The table below lists band gap, density and mean nearest-neighbour distance for 7 crystals that contain calcium, all calculated with LDA in GPAW. Compared with measurements, band gaps from LDA are usually too small.

```
crystal	band gap (eV)	density (g/cm³)	mean nearest-neighbour distance (Å)
CaC2 (C2/m)	1.952	2.4	1.673
Ca2FeH6 (Fm-3m)	1.325	2.9	1.767
CaWO4 (I4_1/a)	4.176	6.5	1.873
CaGeO3 (cubic perovskite)	0.980	5.2	2.009
CaPd (CsCl type)	0.000	6.1	2.962
CaCdPb (P-62m)	0.000	7.8	3.019
Ca3Cd2Hg (P-3m1)	0.000	6.0	3.169
```

Crystals with a larger band gap tend to have a smaller mean nearest-neighbour distance. Against the trend, CaWO4 combines a larger band gap than CaC2 (4.176 eV versus 1.952 eV) with a larger mean nearest-neighbour distance (1.873 Å versus 1.673 Å).